# Volume per atom and density of crystals of space group Pm-3m

Here we list volume per atom and density for 9 crystals of space group Pm-3m. The calculations used r2SCAN+rVV10 and were run in the unnamed plane-wave code. The mean atomic mass is not a calculated result. It follows from the formula.

| crystal | volume per atom (Å³) | density (g/cm³) | mean atomic mass (u) |
|---|---|---|---|
| NaLi3F4 | 9.17 | 2.711 | 15.0 |
| VO | 9.77 | 5.690 | 33.5 |
| MgSc3O | 17.84 | 3.260 | 35.0 |
| Sc3ZnO | 16.28 | 4.412 | 43.2 |
| NbO | 12.43 | 7.276 | 54.5 |
| TaO | 12.34 | 13.251 | 98.5 |
| WO | 11.55 | 14.367 | 99.9 |
| Sn3PbTe4 | 32.36 | 6.887 | 134.2 |
| SnPb3Te4 | 33.61 | 7.725 | 156.3 |

Sorting by density roughly sorts by mean atomic mass too. Crystals with a higher density mostly have a higher mean atomic mass. Compare TaO and Sn3PbTe4. TaO has the higher density, 13.251 g/cm³ against 6.887 g/cm³. But its mean atomic mass is lower, 98.5 u against 134.2 u. Density is mean atomic mass divided by volume per atom. Sn3PbTe4 has the heavier atoms. But its volume per atom is 32.36 Å³, while that of TaO is 12.34 Å³. The extra room makes Sn3PbTe4 the less dense crystal. Likewise, WO has a higher density than SnPb3Te4, 14.367 g/cm³ against 7.725 g/cm³, but a lower mean atomic mass, 99.9 u against 156.3 u. Although its atoms weigh more, SnPb3Te4 is less dense than WO. Its volume per atom is larger, 33.61 Å³ against 11.55 Å³. Density depends only on mass and volume per atom, so this is the reason. The density increases step by step down the group: VO 5.690 g/cm³, NbO 7.276 g/cm³, TaO 13.251 g/cm³. The density is highest for WO and lowest for NaLi3F4. The values are 14.367 g/cm³ and 2.711 g/cm³.